### Computed mean nearest-neighbour distance and minimum direct gap across crystals that contain mercury

Listed below are the mean nearest-neighbour distance and minimum direct gap of 13 crystals that contain mercury. The numbers come from calculations with PBEsol as the method and Quantum ESPRESSO as the code. The mean atomic mass in the table is not a calculated result but follows directly from the formula.

| crystal | structure | mean nearest-neighbour distance (Å) | mean atomic mass (u) | minimum direct gap (eV) |
|---|---|---|---|---|
| Mg3Zn2HgO6 | C2 | 1.9935 | 41.7 | 0.929 |
| NaHgAs3O6 | R3 | 1.8570 | 49.5 | 1.754 |
| Al2HgS4 | I-4 | 2.3034 | 54.7 | 2.125 |
| TiCu2HgS4 | I-42m | 2.3068 | 63.0 | 0.427 |
| TiHgCO | P3m1 | 1.9355 | 69.1 | 1.848 |
| Ba2CdHgS4 | Pmn2_1 | 2.6404 | 89.5 | 1.377 |
| KHgS | C2/m | 2.8174 | 90.6 | 1.112 |
| CdHgSnSe4 | I-4 | 2.5886 | 106.8 | 0.304 |
| HgGeSe2 | Pmn2_1 | 2.4837 | 107.8 | 0.492 |
| Zn2CdHgTe4 | R3m | 2.6933 | 119.3 | 0.208 |
| MgZnHg2Te4 | Pmm2 | 2.7162 | 125.2 | 0.300 |
| Cd3HgTe4 | Cm | 2.8158 | 131.0 | 0.202 |
| Hg3Pb3Te4Se2 | P3m1 | 2.8498 | 157.6 | 0.164 |

In most pairs of crystals, the one with the higher mean atomic mass also has the larger mean nearest-neighbour distance. Compare Zn2CdHgTe4 with KHgS: although Zn2CdHgTe4 has the higher mean atomic mass, 119.3 u as opposed to 90.6 u, its mean nearest-neighbour distance (2.6933 Å) is smaller than that of KHgS (2.8174 Å). In the mean nearest-neighbour distance column, the top value is found for Hg3Pb3Te4Se2 and the bottom value for NaHgAs3O6, 2.8498 Å and 1.8570 Å respectively.